I used GPAW with PBEsol to calculate the ionisation energy, mean nearest-neighbour distance and band gap of 9 single layers. The table collects the results.

| crystal | ionisation energy (eV) | mean nearest-neighbour distance (Å) | band gap (eV) |
|---|---|---|---|
| Al3BP4 | 5.4 | 2.06 | 1.4 |
| YBiCl2O2 | 6.9 | 2.50 | 3.7 |
| AlB3N4 | 5.7 | 1.50 | 4.2 |
| GeI2 | 5.8 | 2.98 | 2.0 |
| In3Te2S | 5.7 | 2.63 | 1.8 |
| GaIn2S3 | 6.4 | 2.40 | 2.1 |
| AlBSb2 | 4.9 | 2.25 | 0.7 |
| Mg2ZnCl6 | 7.9 | 2.47 | 4.9 |
| AlBP2 | 5.3 | 1.96 | 1.6 |

Crystals with a higher ionisation energy mostly have a larger band gap as well. One deviation concerns GaIn2S3 and AlB3N4: with 6.4 eV against 5.7 eV, GaIn2S3 has the higher ionisation energy, yet its band gap, 2.1 eV, is smaller than the 4.2 eV of AlB3N4. A similar ionisation energy does not mean a similar band gap here: AlB3N4 (5.7 eV) and GeI2 (5.8 eV) have a band gap of 4.2 eV and 2.0 eV.